The 19 crystals that contain aluminium in this table are compared by volume per atom and density. The calculations used PBE and were run in VASP. Unlike the calculated properties, the mean atomic mass requires nothing beyond the formula.

| crystal | structure | mean atomic mass (u) | volume per atom (Å³) | density (g/cm³) |
|---|---|---|---|---|
| Al2CdSi2 | P6/mmm | 44.51 | 31.6 | 2 |
| TiAl | zinc blende | 37.42 | 27.4 | 2 |
| Al5Ga | P4/mmm | 34.11 | 23.7 | 2 |
| Al5P2 | P6/mmm | 28.12 | 19.4 | 2 |
| Al3Si2F | R-3m | 26.02 | 18.9 | 2 |
| Al3Si2B | Fmmm | 24.65 | 18.8 | 2 |
| Y2AlN3 | R-3m | 41.14 | 18.7 | 4 |
| LiAl2 | P6/mmm | 20.30 | 17.9 | 2 |
| Al3Pd | Cmc2_1 | 46.84 | 16.5 | 5 |
| Al5Cu | P-62m | 33.08 | 15.7 | 3 |
| AlSi2 | I4/mmm | 27.72 | 15.3 | 3 |
| AlCu6 | P6/mmm | 58.32 | 14.5 | 7 |
| AlRu5 | P4/mmm | 88.72 | 13.9 | 11 |
| Y5AlN6 | Pmmm | 46.30 | 13.8 | 6 |
| Al2B4Bi | P4/mmm | 43.74 | 13.3 | 5 |
| ScAl3N3 | P1 | 23.99 | 13.0 | 3 |
| Al4Ni3Pd | I4/mmm | 48.80 | 12.8 | 6 |
| ZrAl3B3N | P1 | 27.33 | 12.1 | 4 |
| V3AlN4 | P-43m | 29.48 | 10.8 | 5 |

Sorted by volume per atom, the crystals fall roughly into the reverse order by density. A larger volume per atom usually comes with a lower density. Compare AlCu6 (volume per atom 14.5 Å³, density 7 g/cm³) with ZrAl3B3N (volume per atom 12.1 Å³, density 4 g/cm³). The volume per atom is larger for AlCu6, but the density is higher, contrary to the tendency. Although the atoms of AlCu6 take up more room than those of ZrAl3B3N, AlCu6 is the denser of the two. Its atoms are heavier on average, at 58.32 u compared with 27.33 u. Since density is mean atomic mass over volume per atom, this difference in mass decides the result. The tendency is also broken by Al3Pd and ScAl3N3. Although the volume per atom of Al3Pd is larger, at 16.5 Å³ against 13.0 Å³, its density of 5 g/cm³ is higher than the 3 g/cm³ of ScAl3N3. Al3Pd has the larger volume per atom, yet it is denser than ScAl3N3. The reason is the mean atomic mass: 46.84 u for Al3Pd against 23.99 u for ScAl3N3. Density is mean atomic mass divided by volume per atom, so the heavier atoms more than offset the extra volume. The mean volume per atom is 21.1 Å³ for the 4 crystals that contain silicon and 16.2 Å³ for all others. Similar volumes per atom do not imply similar densities. AlRu5 has a volume per atom of 13.9 Å³ and Y5AlN6 one of 13.8 Å³, yet their densities are 11 g/cm³ and 6 g/cm³. Of the crystals listed, Al2CdSi2 has the largest volume per atom, 31.6 Å³, and V3AlN4 has the smallest, 10.8 Å³.